# Computed values of electron affinity, surface energy, ionisation energy and minimum direct gap for films that contain phosphorus

The following table gives the calculated electron affinity, surface energy, ionisation energy and minimum direct gap of 11 films that contain phosphorus. The calculations were carried out with LDA in SIESTA.

```
crystal	crystal structure	film	electron affinity (eV)	surface energy (J/m²)	ionisation energy (eV)	minimum direct gap (eV)
Na3P(0001)	P6_3/mmc	4.4 Å	1.644	0.45	2.3	0.7
NaSnP(11-20)	P6_3mc	5.8 Å	3.223	0.67	4.1	1.1
Al4PN3(11-20)	P3m1	6.5 Å	3.531	1.34	5.0	1.5
AlGaPN(11-20)	P3m1	8.6 Å	3.793	0.60	5.0	1.2
In2SbP(11-20)	P3m1	6.5 Å	4.489	0.55	5.1	1.0
Ga3AsP2(010)	Imm2	17.5 Å	4.375	1.01	5.2	1.5
Ga3As2P(11-20)	P3m1	3.9 Å	3.779	0.72	5.4	1.9
InP(10-10)	wurtzite	3.6 Å	3.535	0.60	5.4	1.9
Al2Ga2InP5(100)	Imm2	3.9 Å	3.802	0.86	5.5	1.8
AlP(11-20)	wurtzite	5.8 Å	4.513	1.12	5.7	1.4
B3PN2(100)	Imm2	5.5 Å	4.526	1.71	6.1	1.8
```

As a rule, though not without exceptions, the crystals with the larger electron affinities are also those with the higher ionisation energies. An exception is provided by In2SbP(11-20) and Ga3As2P(11-20). The electron affinity is larger for In2SbP(11-20), at 4.489 eV compared with 3.779 eV, yet the ionisation energy of In2SbP(11-20) is lower, at 5.1 eV compared with 5.4 eV. Of all entries, the electron affinity of B3PN2(100) is the largest, with 4.526 eV. The electron affinity of Na3P(0001) is the smallest, with 1.644 eV.